The table lists the surface energy and mean nearest-neighbour distance of 9 films that contain niobium, calculated with MACE-MPA-0 in MACE.

```
crystal          crystal structure    film  surface energy (J/m²)  mean nearest-neighbour distance (Å)
LiNbO3(11-20)                  R3c  10.4 Å                    0.9                                 1.91
TiNb2CN2(110)                 I4mm   8.8 Å                    1.4                                 2.10
NbC(0001)                 P6_3/mmc  11.1 Å                    2.0                                 2.13
NbBO4(110)                I4_1/amd   6.6 Å                    1.3                                 1.58
TaNb3O8(100)                  Cmmm   3.5 Å                    1.1                                 2.01
NbVN2(11-20)                  P3m1   6.1 Å                    1.3                                 1.88
Ti2NbAl3(10-10)              P-3m1   3.9 Å                    1.7                                 2.64
ScNbB2(100)                 Pmn2_1   9.5 Å                    2.3                                 2.08
Nb2WMo2(010)                  Fmm2   4.6 Å                    2.4                                 2.63
```

In most cases, the mean nearest-neighbour distance is larger where the surface energy is higher. Compared with LiNbO3(11-20), NbBO4(110) has a higher surface energy, 1.3 J/m² against 0.9 J/m², and nevertheless a smaller mean nearest-neighbour distance, 1.58 Å against 1.91 Å. The surface energy spans from 0.9 J/m² for LiNbO3(11-20) to 2.4 J/m² for Nb2WMo2(010).